For 17 crystals that contain sulfur we calculated the Young's modulus, longitudinal speed of sound and transverse speed of sound with HSE06, using VASP, and collected the results in the table below.

| crystal | Young's modulus (GPa) | longitudinal speed of sound (km/s) | transverse speed of sound (km/s) |
|---|---|---|---|
| Cd2SeS (P3m1) | 46 | 3.892 | 1.827 |
| AlAgS2 (P3m1) | 91 | 5.323 | 2.769 |
| Mg2SeS (P-4m2) | 51 | 5.342 | 2.662 |
| Mg4TeS3 (Cm) | 49 | 5.340 | 2.608 |
| GaBiSO6 (P312) | 202 | 6.413 | 3.395 |
| Al4CSN2 (I-42m) | 245 | 9.903 | 5.746 |
| AlGa2Ag3S6 (P31m) | 72 | 4.765 | 2.310 |
| InCdPS (R3m) | 72 | 4.639 | 2.411 |
| AlCd2AgS4 (I-42m) | 55 | 4.544 | 2.164 |
| Mg4Se3S (P-43m) | 49 | 4.924 | 2.477 |
| ScInS2 (R-3m) | 73 | 4.713 | 2.660 |
| CdS (zinc blende) | 50 | 4.219 | 1.972 |
| AgGaS2 (P3m1) | 52 | 4.418 | 1.885 |
| MgCdS2 (P-4m2) | 54 | 4.986 | 2.393 |
| MgZnS2 (P3m1) | 68 | 5.842 | 2.925 |
| Cd2TeS (I-42d) | 44 | 3.639 | 1.760 |
| ScCdPS (R3m) | 41 | 4.810 | 2.042 |

As a rule, the transverse speed of sound is higher where the longitudinal speed of sound is higher. This is a tendency, not a strict law. MgCdS2 and ScInS2 go against this tendency. MgCdS2 has the higher longitudinal speed of sound of the two (4.986 km/s against 4.713 km/s), yet its transverse speed of sound (2.393 km/s) is lower than that of ScInS2 (2.660 km/s). Of the crystals in the table, 7 contain cadmium. Their transverse speed of sound averages 2.081 km/s, while the other crystals average 2.944 km/s.